Runs in VASP with r2SCAN gave the volume per atom and density of the 11 crystals that contain niobium listed in the table.

```
crystal             volume per atom (Å³)  density (g/cm³)
NbSnS2 (P6_3/mmc)                   21.0            5.447
YNbV5Sn6 (Cmm2)                     19.0            7.735
NbMoS3 (P2_1/m)                     17.4            5.455
Sr2NbRuO6 (P4/mmm)                  12.7            6.064
TaNbCrMoC2 (P3m1)                   12.6            9.825
Ta2NbVN4 (P3m1)                     12.4            9.386
KMgNbWO6 (F-43m)                    12.4            5.862
Nb3CN2 (Amm2)                       11.7            7.527
ZrNb2CN2 (I4/mmm)                   11.4            7.671
MgNbC2 (P4/mmm)                     11.3            5.191
Ti3Ta2NbC6 (P2/m)                   10.7            8.669
```

No clear relation between the density and the volume per atom was seen in this table. To get density in g/cm³, the mean atomic mass (in u) was divided by the volume per atom (in Å³) and the result multiplied by 1.6605. Although the density was almost equal for YNbV5Sn6 and ZrNb2CN2 (7.735 g/cm³, 7.671 g/cm³), the volume per atom was 19.0 Å³ for YNbV5Sn6 and 11.4 Å³ for ZrNb2CN2.